## Table of density of states near the Fermi level and degree of spin polarisation near the Fermi level for crystals that contain oxygen

This table reports the density of states near the Fermi level and degree of spin polarisation near the Fermi level of 12 crystals that contain oxygen, calculated with SCAN using VASP. Before these calculations, the structures had been relaxed with r2SCAN. It should be kept in mind that such calculations do not tell whether every one of these crystals can be made. Several exist only on paper.

```
crystal             DOS within 0.2 eV of the Fermi level (states/eV per atom)  degree of spin polarisation (%)
Ca2TiVO6 (P4/mmm)                                                        0.18                             98.6
NaLaRu2O6 (P4/mmm)                                                       0.18                             92.0
NiBiO3 (Imma)                                                            0.18                             90.6
Sr2TiVO6 (P4/mmm)                                                        0.18                             99.5
Ba2TiVO6 (P4/mmm)                                                        0.19                            100.0
Sr2TaRuO6 (P4/mmm)                                                       0.19                             81.9
CaCrO2 (P4/mmm)                                                          0.20                             16.9
Sc2FeRuO6 (C2/m)                                                         0.25                             81.6
Sr2VO4 (I4/mmm)                                                          0.28                             97.5
Al2FeRuO6 (C2/m)                                                         0.35                             62.7
CaRu2PbO6 (I-42m)                                                        0.45                              7.3
CaNiO2 (P4/mmm)                                                          0.48                             57.6
```

- Across the table, the degree of spin polarisation near the Fermi level ranges from 7.3 % for CaRu2PbO6 to 100.0 % for Ba2TiVO6.
- Moving to entries with a higher density of states near the Fermi level, one usually finds that the degree of spin polarisation near the Fermi level is lower.
- One deviation concerns Ba2TiVO6 and NaLaRu2O6, where the density of states near the Fermi level is higher for Ba2TiVO6 (0.19 states/eV per atom, compared with 0.18 states/eV per atom for NaLaRu2O6) but the degree of spin polarisation near the Fermi level of Ba2TiVO6 (100.0 %) is higher than that of NaLaRu2O6 (92.0 %).